The values in the following table, the change in volume per atom and distance to the site's neighbours of 10 point defects in crystals that contain arsenic, were obtained from GFN1-xTB calculations in tblite.

| crystal | crystal structure | defect | change in volume (%) | mean distance to neighbours (Å) |
|---|---|---|---|---|
| GaAlAs2 | Cm | Se-doped, cell of 32 atoms | 1.8 | 2.545 |
| In4AsP3 | Amm2 | Sn-doped, cell of 32 atoms | 1.7 | 2.773 |
| Al4As3P | Amm2 | Te-doped, cell of 64 atoms | 1.4 | 2.610 |
| In2AsP | P-4m2 | 6.25% Pb | 1.3 | 2.642 |
| Al2In3As4P | R3m | Se-doped, cell of 30 atoms | 1.0 | 2.486 |
| GaAs | I-4m2 | 12.5% Si, −2% biaxial strain in the (001) plane | 0.8 | 2.380 |
| Ga5BAs6 | Pmm2 | Se-doped, cell of 24 atoms | 0.8 | 2.588 |
| Al2Ga2SbAs3 | Pmm2 | Se-doped, cell of 32 atoms | 0.7 | 2.528 |
| Ga4As3P | Cm | 12.5% Si | 0.7 | 2.373 |
| BAs | P6_3/mmc | Si-doped, cell of 48 atoms | -0.7 | 1.933 |

Crystals with a larger distance to the site's neighbours tend to have a larger change in volume per atom as well. One exception is In2AsP with 6.25% Pb, which has a larger distance to the site's neighbours than Se-doped GaAlAs2 (2.642 Å against 2.545 Å) but a smaller change in volume per atom (1.3 % against 1.8 %).

The change in volume per atom ranges from -0.7 % for Si-doped BAs up to 1.8 % for Se-doped GaAlAs2. Although the distance to the site's neighbours of Se-doped GaAlAs2 (2.545 Å) is close to that of Se-doped Al2Ga2SbAs3 (2.528 Å), their changes in volume per atom differ clearly: 1.8 % against 0.7 %.